# Computed lattice parameter c and volume per atom in crystals of the CdI2 type that contain tungsten

For this exercise I calculated the lattice parameter c and volume per atom of 6 crystals of the CdI2 type that contain tungsten with PET-MAD-S 1.6, running UPET 0.3.1, and collected the results in the table below. Only the mean atomic mass is not a calculated result here. The formula determines it.

```
crystal  mean atomic mass (u)  c (Å)  volume per atom (Å³)
TaW2                   182.88  2.783                16.540
W2Mo                   154.54  2.747                15.864
NbW2                   153.53  2.776                16.620
TiW2                   138.52  2.780                15.973
W2N                    127.23  5.334                12.169
WMo2                   125.25  2.749                15.885
```

The largest lattice parameter c in the table belongs to W2N (5.334 Å), the smallest to W2Mo (2.747 Å). Among these crystals, knowing the volume per atom tells me little about the lattice parameter c.